Survey of density and mean nearest-neighbour distance in crystals that contain silicon

This table brings together the density and mean nearest-neighbour distance of 14 crystals that contain silicon. The numbers come from calculations with MACE-MPA-0 in MACE.

| crystal | density (g/cm³) | mean nearest-neighbour distance (Å) |
|---|---|---|
| TaW3Si5 (Cm) | 11.119 | 2.5561 |
| GaSiGe2 (P-1) | 5.553 | 2.5691 |
| Ti3VSi4 (Pmmm) | 4.534 | 2.5662 |
| Si4SnC3 (P3m1) | 4.147 | 1.9791 |
| MgSiP2 (P3m1) | 2.221 | 2.2915 |
| Y2Si2O7 (C2/m) | 3.882 | 1.7580 |
| Si3Ge2C (P3m1) | 3.759 | 2.1649 |
| HfNiSi (half-Heusler) | 9.189 | 2.4970 |
| TiNbSi4 (C2/m) | 4.789 | 2.5007 |
| CuSiB (P6_3/mmc) | 4.790 | 2.1723 |
| TiVSi4 (F222) | 4.420 | 2.5013 |
| ZrSiO4 (P-3m1) | 2.189 | 1.7654 |
| Ti2Si3Ge (C222) | 4.808 | 2.5758 |
| BaNi2SiGe (I4mm) | 5.791 | 2.5366 |

Among these crystals, TaW3Si5 has the highest density, at 11.119 g/cm³, while ZrSiO4 has the lowest density, at 2.189 g/cm³. There is a general tendency for a larger mean nearest-neighbour distance to come with a higher density, with some exceptions.

An exception to this trend shows up with HfNiSi and Ti3VSi4. Although HfNiSi has the higher density of the two (9.189 g/cm³ against 4.534 g/cm³), its mean nearest-neighbour distance is smaller, at 2.4970 Å against 2.5662 Å. The density hardly separates MgSiP2 from ZrSiO4 (2.221 g/cm³ against 2.189 g/cm³), while the mean nearest-neighbour distance does, at 2.2915 Å and 1.7654 Å.